So we have 7 crystals of space group F-43m. For each, the table shows the Debye temperature, effective hole mass and band gap, calculated with PBEsol. The code was Quantum ESPRESSO 7.5.

```
crystal    elastic Debye temperature (K)  hole mass (mₑ)  band gap (eV)
LiHfAlPd                             393           0.648            0.8
LiTiAlPd                             511           1.182            0.9
LiZrAlPd                             448           0.887            0.9
CsKNaAlH6                            377           0.985            2.1
HfSi4GeN8                            760           1.296            3.0
HfSi5N8                              800           1.355            3.1
TiSi5N8                             1062           0.826            3.1
```

Now compare the Debye temperature with the band gap. A higher Debye temperature mostly comes with a larger band gap. Here's an exception. The Debye temperature of LiTiAlPd, 511 K, is higher than the 377 K of CsKNaAlH6. Even so, the band gap of LiTiAlPd is smaller: 0.9 eV, where CsKNaAlH6 has 2.1 eV. In the series LiTiAlPd 511 K, LiZrAlPd 448 K, LiHfAlPd 393 K, only one element changes, going down the group. And the Debye temperature drops every step of the way. For the Debye temperature, the two ends are TiSi5N8 at 1062 K and CsKNaAlH6 at 377 K. Average the Debye temperature over the 3 crystals that contain silicon. You get 874 K. Over the rest, 432 K. Keep in mind that PBEsol tends to give band gaps below the measured values.